Band gap and density of crystals of space group I4_1/amd that contain hydrogen

Below, 6 crystals of space group I4_1/amd that contain hydrogen are listed together with their band gap and density. All values were obtained from calculations with PBE in VASP 6.6.1.

| crystal | band gap (eV) | density (g/cm³) |
|---|---|---|
| Cu2H | 0.00 | 7.9 |
| Zn2H | 0.00 | 5.9 |
| SnH2 | 0.04 | 4.7 |
| AlH2 | 0.00 | 1.5 |
| MgH2 | 3.51 | 1.3 |
| AlH3 | 1.28 | 1.3 |

A higher density is in general accompanied by a smaller band gap. The tendency is not followed by SnH2 and AlH2. Although the density of SnH2 is higher (4.7 g/cm³ against 1.5 g/cm³), its band gap is larger than that of AlH2 (0.04 eV against 0.00 eV). It is usual for PBE to give band gaps smaller than the measured values. With PBE, volumes are usually overestimated slightly, and densities are therefore slightly underestimated.